The table lists the density, static permittivity and refractive index of 6 crystals with the zinc-blende structure, calculated with AM05 in VASP 6.6.1. No calculation lies behind the mean atomic mass. The formula fixes it.

| crystal | density (g/cm³) | static relative permittivity | long-wavelength refractive index | mean atomic mass (u) |
|---|---|---|---|---|
| BeO | 3.01 | 7 | 1.8 | 12.51 |
| MgS | 2.06 | 7 | 2.0 | 28.18 |
| BeS | 2.39 | 7 | 2.3 | 20.54 |
| SiC | 3.22 | 10 | 2.7 | 20.05 |
| BAs | 5.23 | 10 | 3.1 | 42.87 |
| BSb | 6.15 | 12 | 3.3 | 66.28 |

Refractive index ranges from 1.8 for BeO to 3.3 for BSb. Where the static permittivity is higher, the refractive index is mostly higher too.